Point defects in crystals that contain silicon and their calculated maximum shift of a host atom and outward shift of the neighbours

The following table holds 11 point defects in crystals that contain silicon. For each of them the maximum shift of a host atom and outward shift of the neighbours were calculated with PBEsol, and the program used was GPAW 26.7.0.

```
crystal     crystal structure                                                defect  max. shift of a host atom (Å)  mean outward shift of neighbours (Å)
Si2Ge3Sn                   Cm     Si-on-Ge antisite (site 1 of 6), cell of 24 atoms                            0.0                                   0.0
SiGeO4                P-42_1m                   Si-on-Ge antisite, cell of 24 atoms                            0.1                                  -0.1
HfPdSi                   Pnma                   Pd-on-Si antisite, cell of 24 atoms                            0.1                                   0.0
TiTaMo2Si8               C222                          Mo vacancy, cell of 23 atoms                            0.2                                   0.0
Si3Ge                  Pmn2_1  Si vacancy (next to 1 Ge and 3 Si), cell of 31 atoms                            0.3                                  -0.2
SiGe2C                 Pmn2_1                           C vacancy, cell of 31 atoms                            0.3                                  -0.2
SiC                    P6_3mc            Si vacancy (site 2 of 2), cell of 31 atoms                            0.3                                   0.3
SiGe                   P6_3mc            Ge vacancy (site 1 of 2), cell of 31 atoms                            0.3                                  -0.3
Si2GeC                  P-4m2                    C-on-Si antisite, cell of 32 atoms                            0.4                                  -0.4
Si2Ge                    P3m1  Si vacancy (next to 1 Ge and 3 Si), cell of 23 atoms                            0.6                                  -0.2
Si5Ge3                     Cm            Ge vacancy (site 3 of 3), cell of 31 atoms                            2.0                                  -0.6
```

The maximum shift of a host atom and the outward shift of the neighbours tend to move in opposite directions: crystals with a larger maximum shift of a host atom usually have a smaller outward shift of the neighbours. One exception: the Si vacancy in SiC has a larger maximum shift of a host atom than the Si-on-Ge antisite in SiGeO4 (0.3 Å against 0.1 Å), while its outward shift of the neighbours is larger (0.3 Å against -0.1 Å). The outward shift of the neighbours ranges from -0.6 Å for the Ge vacancy in Si5Ge3 up to 0.3 Å for the Si vacancy in SiC.